Computed formation energy and density of states near the Fermi level of crystals of space group F-43m

The table lists the formation energy and density of states near the Fermi level of 10 crystals of space group F-43m, which we calculate with WC in GPAW.

```json
[
  {"crystal": "NiCu2Ag", "formation energy (eV/atom)": 0.16, "DOS within 0.2 eV of the Fermi level (states/eV per atom)": 0.45},
  {"crystal": "TiCu4Ru", "formation energy (eV/atom)": -0.02, "DOS within 0.2 eV of the Fermi level (states/eV per atom)": 1.05},
  {"crystal": "InNiCu2", "formation energy (eV/atom)": -0.03, "DOS within 0.2 eV of the Fermi level (states/eV per atom)": 0.42},
  {"crystal": "TiCu4Ag", "formation energy (eV/atom)": -0.05, "DOS within 0.2 eV of the Fermi level (states/eV per atom)": 0.69},
  {"crystal": "NiCu2Sn", "formation energy (eV/atom)": -0.07, "DOS within 0.2 eV of the Fermi level (states/eV per atom)": 0.37},
  {"crystal": "TiCu4Ir", "formation energy (eV/atom)": -0.16, "DOS within 0.2 eV of the Fermi level (states/eV per atom)": 0.80},
  {"crystal": "TiCu4Pt", "formation energy (eV/atom)": -0.28, "DOS within 0.2 eV of the Fermi level (states/eV per atom)": 0.41},
  {"crystal": "AlNiCu2", "formation energy (eV/atom)": -0.28, "DOS within 0.2 eV of the Fermi level (states/eV per atom)": 0.40},
  {"crystal": "HfTlIrRu", "formation energy (eV/atom)": -0.30, "DOS within 0.2 eV of the Fermi level (states/eV per atom)": 0.17},
  {"crystal": "HfInIrRu", "formation energy (eV/atom)": -0.60, "DOS within 0.2 eV of the Fermi level (states/eV per atom)": 0.13}
]
```

In most cases a higher density of states near the Fermi level comes with a higher formation energy. A case that does not fit is the comparison of TiCu4Ir (density of states near the Fermi level 0.80 states/eV per atom, formation energy -0.16 eV/atom) with InNiCu2 (density of states near the Fermi level 0.42 states/eV per atom, formation energy -0.03 eV/atom), where the higher density of states near the Fermi level is accompanied by a lower formation energy.